**Maximum atomic spin moment and gap between filled and empty levels of point defects in crystals that contain caesium**

This section reports the maximum atomic spin moment and gap between filled and empty levels of 12 point defects in crystals that contain caesium. The values were computed at the HSE06 level using VASP. Before these calculations, all structures were relaxed with r2SCAN.

| crystal | crystal structure | defect | max. spin moment of an atom (μB) | gap between filled and empty levels (eV) |
|---|---|---|---|---|
| Cs2Se | Pnma | Cs vacancy (4-fold site), cell of 23 atoms | 0.116 | 0.2 |
| Cs2SiF6 | Fm-3m | Ga-doped, cell of 36 atoms | 0.159 | 0.7 |
| CsCdBr3 | cubic perovskite | 25% Au | 0.369 | 0.8 |
| CsCuC2 | P4_2/mmc | P-doped, cell of 32 atoms | 0.266 | 0.8 |
| CsVBr3 | P6_3/mmc | V vacancy, cell of 29 atoms | 2.639 | 1.0 |
| CsLaS2 | R-3m | As-doped, cell of 28 atoms | 0.341 | 1.0 |
| Cs2PtI6 | Fm-3m | I vacancy, cell of 35 atoms | 0.400 | 1.0 |
| CsGaS2 | C2/c | Ga vacancy, cell of 31 atoms | 0.373 | 1.2 |
| ThCs2Cl6 | P-3m1 | Cl vacancy, cell of 26 atoms | 0.347 | 1.4 |
| CsIO3 | R3m | P-doped, cell of 45 atoms | 0.373 | 1.7 |
| CsNiCl3 | P6_3/mmc | 25% Cu | 1.650 | 2.6 |
| CsRbKCrF6 | F-43m | Cs-on-Rb antisite, cell of 40 atoms | 2.857 | 6.0 |

The gap between filled and empty levels and the maximum atomic spin moment tend to increase together. The tendency does not hold for P-doped CsIO3 and the V vacancy in CsVBr3: P-doped CsIO3 has the larger gap between filled and empty levels, 1.7 eV against 1.0 eV, but a smaller maximum atomic spin moment, 0.373 μB against 2.639 μB. The Cl vacancy in ThCs2Cl6 and the I vacancy in Cs2PtI6 form a second exception. The Cl vacancy in ThCs2Cl6 has the larger gap between filled and empty levels of the two, at 1.4 eV against 1.0 eV. Its maximum atomic spin moment, however, is smaller than that of the I vacancy in Cs2PtI6, at 0.347 μB against 0.400 μB.